The table gives mean nearest-neighbour distance, formation energy and density for 6 crystals of space group Cmmm that contain oxygen, calculated with SevenNet-0 in SevenNet. Mean atomic mass is not a calculated result. It follows from the formula.

```
crystal     mean nearest-neighbour distance (Å)  formation energy (eV/atom)  density (g/cm³)  mean atomic mass (u)
Sr2Cl2O                                    2.72                       -2.51            3.553                  52.4
Sr2Br2O                                    2.82                       -2.34            4.235                  70.2
Sr2I2O                                     2.91                       -2.08            4.681                  89.0
BaSr2Ti3O9                                 2.14                       -3.16            5.291                  40.0
ZrSn2Pb3O9                                 2.19                       -1.75            8.426                  72.9
HfNb2Pb3O9                                 2.23                       -2.15            8.902                  75.3
```

- A higher mean atomic mass tends to go with a higher formation energy, though not in every case.
- Sr2I2O goes against this. Its mean atomic mass is higher than that of ZrSn2Pb3O9 (89.0 u against 72.9 u), yet its formation energy is lower (-2.08 eV/atom against -1.75 eV/atom).
- The lowest formation energy is that of BaSr2Ti3O9, -3.16 eV/atom. The highest is that of ZrSn2Pb3O9, -1.75 eV/atom.

Not all of these crystals need be possible to make. Some of them exist only on paper, and calculations like these cannot tell which.